## Calculated values: minimum direct gap and maximum zone-centre phonon frequency without LO shift of crystals of four elements

We calculated the minimum direct gap and maximum zone-centre phonon frequency without LO shift of 8 crystals of four elements with PBEsol in GPAW. The table collects the results.

```
crystal     structure  minimum direct gap (eV)  max. phonon at Γ, no LO shift (cm⁻¹)
Zn2HgSe2S       I-4m2                     0.41                                280.49
Al3In2AsP4       Imm2                     1.38                                436.90
NbSi2BiO8       I-4m2                     0.96                               1038.84
GeSnTeS           R3m                     0.19                                194.41
Mg4ZnCdAs4         Pm                     0.50                                296.35
K2Be2BiAs       P-6m2                     0.24                                563.22
LiAlCd2Te4      I-42m                     1.56                                318.69
CsPbIBr2       P4/mmm                     1.18                                 86.51
```

NbSi2BiO8 has the highest maximum zone-centre phonon frequency without LO shift in the table (1038.84 cm⁻¹), and CsPbIBr2 has the lowest maximum zone-centre phonon frequency without LO shift (86.51 cm⁻¹). For these crystals, minimum direct gap and maximum zone-centre phonon frequency without LO shift are not clearly related.